**Calculated degree of spin polarisation near the Fermi level, formation energy, density of states near the Fermi level and net spin moment per atom of crystals that contain nickel**

This page collects degree of spin polarisation near the Fermi level, formation energy, density of states near the Fermi level and net spin moment per atom for 10 crystals that contain nickel. All values come from r2SCAN calculations in GPAW 26.7.0.

| crystal | degree of spin polarisation (%) | formation energy (eV/atom) | DOS within 0.2 eV of the Fermi level (states/eV per atom) | net moment per atom (μB) |
|---|---|---|---|---|
| Al5CoNi3Cu (P4mm) | 3.13 | -0.5682 | 0.3 | 0.079 |
| NiCu9 (P-6m2) | 11.47 | 0.0158 | 0.4 | 0.028 |
| NiAg9 (P-6m2) | 26.53 | 0.0897 | 0.4 | 0.051 |
| LuNi5 (P6/mmm) | 54.18 | -0.3057 | 0.7 | 0.332 |
| Co7Ni (Pmm2) | 68.65 | -0.0165 | 0.8 | 1.640 |
| NiPd3 (C2/c) | 58.62 | 0.0058 | 0.8 | 0.501 |
| CoNiPt2 (P3m1) | 62.26 | -0.0191 | 1.0 | 0.865 |
| Ni4Ir5 (I4/mmm) | 4.87 | 0.0736 | 1.0 | 0.578 |
| CoNi6Pd (P4/mmm) | 70.24 | 0.0133 | 1.0 | 0.849 |
| CoNi3 (P6_3/mmc) | 79.47 | 0.0150 | 1.2 | 1.033 |

Most crystals that have a higher density of states near the Fermi level also show a larger net spin moment per atom. Compare Ni4Ir5 with Co7Ni: Ni4Ir5 has the higher density of states near the Fermi level, 1.0 states/eV per atom against 0.8 states/eV per atom, while its net spin moment per atom of 0.578 μB is smaller than the 1.640 μB of Co7Ni. CoNi3 shows the highest density of states near the Fermi level in the table, at 1.2 states/eV per atom, while Al5CoNi3Cu has the lowest, at 0.3 states/eV per atom.